Below are 10 point defects in crystals that contain indium with their change in volume per atom, substitution energy and distance to the site's neighbours. We computed them with PET-OMat-S+D3(BJ), using UPET 0.3.1.

| crystal | crystal structure | defect | change in volume (%) | substitution energy (eV) | mean distance to neighbours (Å) |
|---|---|---|---|---|---|
| InSe | P-6m2 | Al-doped, cell of 32 atoms | -0.989 | -0.3 | 2.5172 |
| GaInO3 | Cm | Al-doped, cell of 30 atoms | -0.877 | -2.6 | 1.8261 |
| Ga2In2TeSe3 | P3m1 | Bi-doped, cell of 32 atoms | -0.634 | 1.2 | 2.9356 |
| InSb3Te4Se2 | P1 | S-doped, cell of 30 atoms | -0.323 | 0.0 | 2.6684 |
| AlIn3O6 | R3 | Cd-doped, cell of 40 atoms | 0.426 | 2.0 | 2.3375 |
| InCuSe2 | I-42d | Fe-doped, cell of 32 atoms | 0.565 | 0.6 | 2.4111 |
| AlGa2InAs4 | R3m | Hg-doped, cell of 48 atoms | 0.775 | 1.3 | 2.6188 |
| AlGaIn2SbAs3 | Pm | Hg-doped, cell of 32 atoms | 1.055 | 1.0 | 2.6594 |
| In2O3 | R3m | Pb-doped, cell of 35 atoms | 1.252 | 2.1 | 2.1519 |
| Sc2InN3 | Immm | Pb-doped, cell of 30 atoms | 2.475 | 6.9 | 2.3700 |

Across the table, the substitution energy ranges from -2.6 eV for Al-doped GaInO3 to 6.9 eV for Pb-doped Sc2InN3. A larger change in volume per atom tends to go with a higher substitution energy. Hg-doped AlGaIn2SbAs3 and Cd-doped AlIn3O6 break the trend. With 1.055 %, the change in volume per atom of Hg-doped AlGaIn2SbAs3 is larger than the 0.426 % of Cd-doped AlIn3O6. The substitution energy of Hg-doped AlGaIn2SbAs3 is lower, though: 1.0 eV against 2.0 eV. The same holds for Fe-doped InCuSe2 and Bi-doped Ga2In2TeSe3. Fe-doped InCuSe2 has a larger change in volume per atom than Bi-doped Ga2In2TeSe3 (0.565 % and -0.634 %). Its substitution energy, however, is lower (0.6 eV and 1.2 eV).